Birefringence, density and mean nearest-neighbour distance in crystals that contain caesium

Using PBEsol as implemented in VASP 6.6.1, the birefringence, density and mean nearest-neighbour distance were computed for 10 crystals that contain caesium. The table summarizes these values.

| crystal | structure | birefringence, extraordinary less ordinary index | density (g/cm³) | mean nearest-neighbour distance (Å) |
|---|---|---|---|---|
| CsLiS | P4/nmm | -0.0608 | 3.797 | 2.8267 |
| Cs2PtF6 | P-3m1 | -0.0406 | 5.765 | 2.2138 |
| Cs3As2Cl9 | P-3m1 | -0.0345 | 3.474 | 2.6860 |
| Cs2LiAgCl4 | P4mm | -0.0337 | 3.755 | 2.6964 |
| CsLiCl2 | P4/nmm | -0.0230 | 3.190 | 2.6582 |
| CsK3Br4 | Pm-3m | 0.0000 | 3.037 | 3.3896 |
| Cs3KF4 | Pm-3m | 0.0000 | 4.274 | 2.9223 |
| Cs2NaLaCl6 | Fm-3m | 0.0000 | 3.280 | 2.9463 |
| Cs3RbF4 | Pm-3m | 0.0000 | 4.562 | 2.9430 |
| Cs2NaSbCl6 | Fm-3m | 0.0000 | 3.377 | 2.8697 |

- Little separates CsLiS and Cs2NaSbCl6 in mean nearest-neighbour distance (2.8267 Å and 2.8697 Å), but their birefringence clearly differs, at -0.0608 and 0.0000 respectively.
- A larger mean nearest-neighbour distance usually goes together with a higher birefringence in this table.
- A case that does not fit is that of CsLiS and CsLiCl2. The mean nearest-neighbour distance is 2.8267 Å for CsLiS and 2.6582 Å for CsLiCl2, and the birefringence is -0.0608 and -0.0230, so the crystal with the larger mean nearest-neighbour distance here has the lower birefringence.
- The mean birefringence is -0.0392 among the 3 crystals that contain lithium and -0.0107 among those that do not.